## Crystals of space group I4_1md that contain arsenic: computed volume per atom and density

The table below gives the volume per atom and density of 7 crystals of space group I4_1md that contain arsenic, all calculated with PET-OMat-S in UPET 0.3.1.

```
crystal  volume per atom (Å³)  density (g/cm³)
WAs                    16.517            13.01
TaAs                   17.638            12.04
MoAs                   16.377             8.66
LaRhAs                 22.338             7.85
NbAs                   17.873             7.80
YRhAs                  20.251             7.29
LaInAs                 28.509             6.38
```

- On the whole, the volume per atom is smaller where the density is higher.
- WAs and MoAs go against this. The density of WAs is higher (13.01 g/cm³ against 8.66 g/cm³), but its volume per atom is larger (16.517 Å³ against 16.377 Å³).
- WAs takes up more room per atom than MoAs but is still the denser of the two. Its atoms are heavier on average (129.38 u against 85.44 u), and since density is mean atomic mass over volume per atom, this accounts for the result.
- LaInAs has the largest volume per atom in the table (28.509 Å³). The smallest volume per atom belongs to MoAs (16.377 Å³).